## Table of density of states near the Fermi level, formation energy and density for crystals that contain germanium

Using CP2K with optB88-vdW, the density of states near the Fermi level, formation energy and density were computed for 12 crystals that contain germanium. The table below summarises the results. The column of mean atomic mass followed from the formula alone and was not part of the calculated results.

```
crystal	structure	mean atomic mass (u)	DOS within 0.2 eV of the Fermi level (states/eV per atom)	formation energy (eV/atom)	density (g/cm³)
Ti2SiGe	C2/m	49.1	0.562	-0.434	5.2
Pd2SiGe	Pmma	78.4	0.239	-0.301	8.2
VWSi3Ge	Cm	65.3	0.352	-0.066	7.7
HfTiSi2Ge2	C2	71.3	0.357	-0.334	7.1
PtGe3Se2S2	Imm2	79.4	0.288	-0.246	6.4
SrCd2Ge2	I4/mmm	91.5	0.412	-0.309	6.0
Ga2Ge2Te5	P-3m1	102.5	0.426	-0.141	6.0
ZrTi3Ge2	I4mm	63.3	0.994	-0.606	6.0
TiSiGe	Fdd2	49.5	0.370	-0.327	5.3
Sc2GeTe4	R3m	96.1	0.176	-0.933	5.2
Si3Ge2C5	R3m	29.0	0.127	0.467	3.9
W2SiGe	Cmmm	117.1	0.739	0.458	12.6
```

No clear relation between the density of states near the Fermi level and the density was apparent in this table.